Table: electron affinity, minimum direct gap and ionisation energy of films with (11-20) faces

Below are the electron affinity, minimum direct gap and ionisation energy of 8 films with (11-20) faces. None of these values is measured: each was calculated with LDA, using CP2K. The crystal structures had been relaxed with PBEsol before these calculations were carried out.

| crystal | crystal structure | film | electron affinity (eV) | minimum direct gap (eV) | ionisation energy (eV) |
|---|---|---|---|---|---|
| HgSnN2(11-20) | P3m1 | 7.1 Å | 5.6 | 0.250 | 5.76 |
| InAgS2(11-20) | P3m1 | 6.1 Å | 4.9 | 1.063 | 5.61 |
| AlGa2InSb4(11-20) | P3m1 | 6.6 Å | 4.6 | 0.471 | 5.08 |
| AlGa2As3(11-20) | P3m1 | 8.0 Å | 4.2 | 1.370 | 5.15 |
| Ga3AlAs4(11-20) | R3m | 8.0 Å | 4.2 | 1.357 | 5.12 |
| GaAlN2(11-20) | P3m1 | 9.4 Å | 3.8 | 2.348 | 6.12 |
| CdHg4Te5(11-20) | R3m | 4.6 Å | 3.6 | 1.606 | 5.25 |
| Al4C3(11-20) | R-3m | 6.7 Å | 3.5 | 1.694 | 4.87 |

Of the crystals in the table, GaAlN2(11-20) has the largest minimum direct gap (2.348 eV) and HgSnN2(11-20) the smallest minimum direct gap (0.250 eV). As the electron affinity becomes larger, the minimum direct gap mostly becomes smaller, with some exceptions. The trend does not hold everywhere. Compare InAgS2(11-20) and AlGa2InSb4(11-20), with an electron affinity of 4.9 eV and 4.6 eV respectively. Although InAgS2(11-20) has the larger electron affinity, its minimum direct gap of 1.063 eV is larger than the 0.471 eV found for AlGa2InSb4(11-20).